This table collects calculated in-plane Young's modulus and band gap for 8 single layers, obtained with PBE as implemented in GPAW.

```
crystal     in-plane Young's modulus (N/m)  band gap (eV)
SiGe3C4                             145.95          2.188
AlGaSe2                              65.69          2.181
InCuSe2                              19.19          0.990
As                                   31.65          0.807
Hf3TeSe2S3                           67.88          0.564
NbTeSe                               68.90          0.000
TaWSeS3                             114.10          0.000
NbTeS                                78.47          0.000
```

Although the band gap of SiGe3C4 (2.188 eV) is close to that of AlGaSe2 (2.181 eV), their in-plane Young's modulus differs clearly, at 145.95 N/m and 65.69 N/m. Between band gap and in-plane Young's modulus, the table shows no evident trend. Averaged over the 3 crystals that contain sulfur, the band gap is 0.188 eV, compared with 1.233 eV for the rest.